Calculations with PBE in FLEUR MaX-R8.1 give the net spin moment per atom and density of states near the Fermi level of the 12 crystals of three elements shown in the table. These calculations start from structures relaxed with PBEsol.

| crystal | net moment per atom (μB) | DOS within 0.2 eV of the Fermi level (states/eV per atom) |
|---|---|---|
| TaCrC2 (P4/mmm) | 0.51 | 0.567 |
| MnFePt6 (P4/mmm) | 1.10 | 0.803 |
| ZrRu2N3 (I4/mmm) | 0.21 | 0.525 |
| Co3Cu3Pt2 (P4mm) | 0.72 | 0.867 |
| AlFe2Mo (Heusler) | 0.20 | 0.876 |
| ScMnCo (Imma) | 0.40 | 0.915 |
| Co4PdPt5 (P4/m) | 0.97 | 1.397 |
| HfVO4 (P4/mmm) | 0.17 | 0.323 |
| AlCo6Cu (P4/mmm) | 1.14 | 1.264 |
| CoNiPt2 (P2/m) | 0.79 | 1.208 |
| DyPtBi (half-Heusler) | 1.63 | 5.219 |
| ScVCu2 (P4/mmm) | 0.39 | 0.951 |

At one end of the density of states near the Fermi level range stands DyPtBi with 5.219 states/eV per atom. At the other end stands HfVO4 with 0.323 states/eV per atom. The density of states near the Fermi level and the net spin moment per atom tend to rise together: where the density of states near the Fermi level is higher, the net spin moment per atom is usually larger too. The trend does not hold for every pair. ScVCu2 has the higher density of states near the Fermi level (0.951 states/eV per atom against 0.803 states/eV per atom), yet its net spin moment per atom is smaller than that of MnFePt6 (0.39 μB against 1.10 μB).